### Values of band gaps in crystals of space group P3m1

The table covers 10 crystals of space group P3m1. Their band gaps were obtained from calculations with rev-vdW-DF2 in Quantum ESPRESSO. The mean atomic mass is not a result of the calculations. It follows from the formula.

```
crystal	mean atomic mass (u)	band gap (eV)
Zn2PbTe3	120	0.69
WMo2Te4Se2	116	0.57
WMo3Te7Se	120	0.45
ZrPbS4	71	0.29
Hf2PtSe4S2	104	0.23
HfZnGe2O5	52	0.15
WSnSeS3	80	0.00
Ge5Se7S3	67	0.00
Si4GeSn2C5	40	0.00
Mo3SnTe7Se	115	0.00
```

The mean band gap is 0.00 eV for the 3 crystals that contain tin and 0.34 eV for all others. Where the band gap is larger, the mean atomic mass is usually higher too. ZrPbS4 has a larger band gap than Mo3SnTe7Se, 0.29 eV against 0.00 eV, but a lower mean atomic mass, 71 u against 115 u. This runs against the trend.